Maximum atomic spin moment and band gap for a set of crystals of space group Fm-3m

This table gives the maximum atomic spin moment and band gap of 11 crystals of space group Fm-3m. The figures were calculated, using PBEsol within CP2K. The crystal structures had been relaxed beforehand with a different method, HSE06. Unlike the other columns, the mean atomic mass is fixed by the formula and was not computed.

| crystal | mean atomic mass (u) | max. spin moment of an atom (μB) | band gap (eV) |
|---|---|---|---|
| Ba2TlRuO6 | 67.61 | 0.00 | 0.00 |
| Ba2ScRuO6 | 51.67 | 1.65 | 0.00 |
| Ba2AlRuO6 | 49.87 | 1.66 | 0.00 |
| Ba2RuBO6 | 48.25 | 1.29 | 0.00 |
| Sr2ScRuO6 | 41.73 | 1.51 | 0.00 |
| BaMnF6 | 38.28 | 2.89 | 2.70 |
| SrMnF6 | 32.07 | 2.86 | 2.70 |
| Ca2AlRuO6 | 30.42 | 1.37 | 0.00 |
| MnZnF6 | 29.29 | 2.89 | 1.57 |
| CaMnF6 | 26.13 | 2.84 | 2.60 |
| MgMnF6 | 24.15 | 2.82 | 2.10 |

- Consider MgMnF6 2.82 μB, CaMnF6 2.84 μB, SrMnF6 2.86 μB, BaMnF6 2.89 μB. Here a single element moves down its group, and with each step the maximum atomic spin moment becomes larger.
- There is a tendency, rather than a strict rule, for a larger maximum atomic spin moment to accompany a larger band gap.
- Compare MnZnF6 with CaMnF6. The maximum atomic spin moment is 2.89 μB for MnZnF6 and 2.84 μB for CaMnF6, so MnZnF6 has the larger maximum atomic spin moment, but its band gap is smaller: 1.57 eV against 2.60 eV.
- Averaged over the 6 crystals that contain oxygen, the maximum atomic spin moment is 1.25 μB. For the remaining crystals it is 2.86 μB.
- Although SrMnF6 and MnZnF6 are almost matched in maximum atomic spin moment (2.86 μB versus 2.89 μB), they are well apart in band gap (2.70 eV versus 1.57 eV).